Density, band gap, lattice parameter a and formation energy of crystals of space group P-4m2 that contain tellurium

For 6 crystals of space group P-4m2 that contain tellurium, the table gives the density, band gap, lattice parameter a and formation energy as calculated with PBE+D3(BJ) in VASP.

```
crystal     density (g/cm³)  band gap (eV)  a (Å)  formation energy (eV/atom)
InCuTe2                6.67          0.000   4.28                      −0.064
YCuTe2                 6.66          0.000   4.95                      −0.656
CuBiTe2                7.49          0.000   4.75                       0.179
MgZn2PbTe4             5.40          0.769   4.45                      −0.369
MgZn2HgTe4             5.80          0.805   4.43                      −0.396
MgZn2CdTe4             5.22          1.248   4.42                      −0.463
```

Crystals with a higher density tend to have a smaller band gap, although the trend is not strict. Compared with MgZn2PbTe4, MgZn2HgTe4 has a higher density (5.80 g/cm³ against 5.40 g/cm³) but a larger band gap (0.805 eV against 0.769 eV), contrary to the trend. These calculations leave open whether all the crystals can be made, since some of them are known only from theory.